Density and volume per atom across crystals that contain hydrogen

We calculate the density and volume per atom of 13 crystals that contain hydrogen with PET-OMat-S, using UPET, and collect the results below. The calculations do not produce the mean atomic mass. The formula determines it.

\begin{tabular}{lrrrr}
\hline
crystal & structure & density (g/cm³) & volume per atom (Å³) & mean atomic mass (u) \\
\hline
ZnCuH3 & cubic perovskite & 5.04 & 8.69 & 26 \\
CoNiH2 & P4/mmm & 7.78 & 6.38 & 30 \\
LiAgPtH2 & C2/c & 9.17 & 11.30 & 62 \\
ZrPbH3 & Cmcm & 7.67 & 13.05 & 60 \\
Ni2H & R-3m & 8.36 & 7.83 & 39 \\
BaCaH4 & Pmn2\_1 & 3.26 & 15.39 & 30 \\
KNbH3 & cubic perovskite & 3.36 & 13.35 & 27 \\
Mg3AsH3 & Pm-3m & 2.08 & 17.22 & 22 \\
CaMgHN & C2 & 2.47 & 13.37 & 20 \\
K2LiFeH6 & P4/mmm & 2.05 & 11.93 & 15 \\
Li6HS2Cl & C2 & 1.38 & 17.13 & 14 \\
PtH & rock salt & 17.57 & 9.27 & 98 \\
LiTiPbH6 & P4\_2/mmc & 4.25 & 11.64 & 30 \\
\hline
\end{tabular}

Crystals with a larger volume per atom mostly have a lower density. BaCaH4 and K2LiFeH6 go the other way. BaCaH4 has the larger volume per atom, 15.39 Å³ against 11.93 Å³, and still its density is higher, 3.26 g/cm³ against 2.05 g/cm³. The crystal BaCaH4 is denser than K2LiFeH6 even though it has the larger volume per atom. Its atoms are heavier on average, 30 u against 15 u, and since density is mean atomic mass divided by volume per atom, the heavier atoms account for the difference. Mg3AsH3 tops the table in volume per atom with 17.22 Å³. CoNiH2 sits at the bottom with 6.38 Å³.